For 12 crystals of four elements the table gives density, formation energy and volume per atom. The numbers were calculated with PBE, run in VASP 6.6.1. Mean atomic mass is read off the composition, so it is not a result of the runs.

| crystal | structure | density (g/cm³) | formation energy (eV/atom) | volume per atom (Å³) | mean atomic mass (u) |
|---|---|---|---|---|---|
| HfTa2CrN4 | P3m1 | 10.430 | −0.76 | 12.90 | 81 |
| MgZnSi2N4 | P2_1 | 3.916 | −0.99 | 10.70 | 25 |
| CdPb2SeS2 | P3m1 | 7.178 | −0.52 | 25.83 | 112 |
| Co3Ni3WMo | P3m1 | 11.210 | −0.07 | 11.71 | 79 |
| CoPdRuSi6 | I4mm | 5.461 | −0.33 | 14.69 | 48 |
| Y2TaNbO8 | P-1 | 6.006 | −3.17 | 13.36 | 48 |
| Li4ZnCd3As4 | P-43m | 4.969 | −0.49 | 20.33 | 61 |
| Sr7CaIn2Bi2 | Fmm2 | 4.441 | −0.50 | 40.54 | 108 |
| Ti2TaNbRu4 | Pmmm | 10.534 | −0.51 | 15.25 | 97 |
| BaHfInGe2 | Cmmm | 7.457 | −0.32 | 25.65 | 115 |
| Cs2InTlF6 | Fm-3m | 5.204 | −2.54 | 22.31 | 70 |
| Sr2ZrTiO6 | Pmm2 | 5.080 | −3.21 | 13.41 | 41 |

Looking at volume per atom, the range runs from 10.70 Å³ for MgZnSi2N4 up to 40.54 Å³ for Sr7CaIn2Bi2. Crystals with a higher mean atomic mass tend to have a larger volume per atom as well, though not in every case. The trend fails for Co3Ni3WMo and CoPdRuSi6. Co3Ni3WMo leads in mean atomic mass, 79 u to 48 u, and yet its volume per atom of 11.71 Å³ is smaller than the 14.69 Å³ of CoPdRuSi6.

Keep in mind that PBE usually overestimates volumes a little. The densities are then a little too low.